For 9 crystals of space group Ibam, lattice parameter b and lattice parameter c were calculated with r2SCAN+D3(BJ), using VASP 6.6.1. The results are tabulated below.

```
crystal    b (Å)  c (Å)
BeBr2    10.4013   5.53
BeCl2     9.6869   5.20
SnSe2     9.3147   6.65
SiS2      9.5800   5.51
SnS2      8.6462   6.44
SiTe2     9.5513   6.44
GeS2      8.9045   5.85
GeSe2     9.1717   6.13
SiSe2     9.6736   5.84
```

As a rule, the lattice parameter c is smaller in crystals whose lattice parameter b is larger. SiTe2 and GeS2 go against this tendency. SiTe2 has the larger lattice parameter b (9.5513 Å against 8.9045 Å), yet its lattice parameter c is larger: 6.44 Å against 5.85 Å. Down the group, lattice parameter b falls at each step: SiS2 9.5800 Å, GeS2 8.9045 Å, SnS2 8.6462 Å. The largest lattice parameter b in the table belongs to BeBr2 (10.4013 Å), the smallest to SnS2 (8.6462 Å). Mean lattice parameter b: 9.0436 Å for the 3 crystals that contain sulfur, 9.6333 Å for the rest.